For 11 crystals of space group Cm that contain oxygen I ran PBEsol calculations in CP2K. The table shows the resulting band gaps. The average atomic mass is fixed by the formula, so it doesn't depend on the calculations.

```
crystal     mean atomic mass (u)  band gap (eV)
ScAlO3                        24            3.9
Ti3VO8                        27            0.0
AlGaO3                        29            3.0
NbVO5                         32            1.6
Mg2GeSnO6                     34            0.2
Ga3InO6                       42            1.3
Ta2NbPO10                     46            2.1
Ta2NbAsO10                    49            2.1
HfIn2SiO7                     50            2.7
W3GeSn2O15                    52            2.0
Ta2NbSbO10                    53            2.1
```

As far as I can tell, the band gap doesn't follow the mean atomic mass here, in either direction.